Calculated density and volume per atom of crystals of space group P-4m2

For 13 crystals of space group P-4m2, the density and volume per atom were calculated with PET-OMAD-S, using UPET, and the results are collected in the following table. The mean atomic mass is included for reference. It is fixed by the formula and does not come from the calculations.

| crystal | density (g/cm³) | volume per atom (Å³) | mean atomic mass (u) |
|---|---|---|---|
| TiAl2W5 | 13.9 | 15.2 | 127.6 |
| ZnCdTe2 | 5.8 | 31.0 | 108.2 |
| GaAgTe2 | 6.0 | 30.1 | 108.2 |
| Ga4BiSb3 | 6.1 | 29.3 | 106.6 |
| ZrHfNi2Sn2 | 9.3 | 18.5 | 104.1 |
| Zr2CuSb3 | 7.9 | 21.4 | 101.9 |
| TaSiGe2 | 6.5 | 22.6 | 88.6 |
| Al3InSb4 | 4.7 | 30.4 | 85.4 |
| In4SbP2N | 5.6 | 24.4 | 82.1 |
| Hf3GeO8 | 9.5 | 10.7 | 61.3 |
| Zr2HfTaO8 | 8.6 | 10.8 | 55.8 |
| AlInP2 | 3.7 | 22.8 | 50.9 |
| Si3Sn | 3.6 | 23.2 | 50.7 |

Of the crystals listed, ZnCdTe2 has the largest volume per atom (31.0 Å³), while Hf3GeO8 has the smallest volume per atom (10.7 Å³). Crystals with a larger volume per atom are generally found to have a lower density, although the trend is not followed in every case. Exceptions do occur. For ZnCdTe2, a volume per atom of 31.0 Å³ is found together with a density of 5.8 g/cm³, and for Si3Sn, a volume per atom of 23.2 Å³ together with a density of 3.6 g/cm³. Thus ZnCdTe2 has the larger volume per atom, but its density is higher. The atoms of ZnCdTe2 take up more room than those of Si3Sn, yet ZnCdTe2 has the higher density. The reason is that its atoms are heavier on average (108.2 u against 50.7 u), and density is the mean atomic mass divided by the volume per atom. A further exception is given by GaAgTe2 and AlInP2: GaAgTe2 has the larger volume per atom (30.1 Å³ against 22.8 Å³), yet its density of 6.0 g/cm³ is higher than the 3.7 g/cm³ found for AlInP2. It may be asked why GaAgTe2 is denser than AlInP2 despite its larger volume per atom. The answer lies in the mean atomic mass, which is 108.2 u for GaAgTe2 and 50.9 u for AlInP2. Density being mass per volume, the heavier atoms decide the comparison. Averaged over the 3 crystals that contain hafnium, the volume per atom comes to 13.3 Å³, against 25.0 Å³ for the crystals that do not.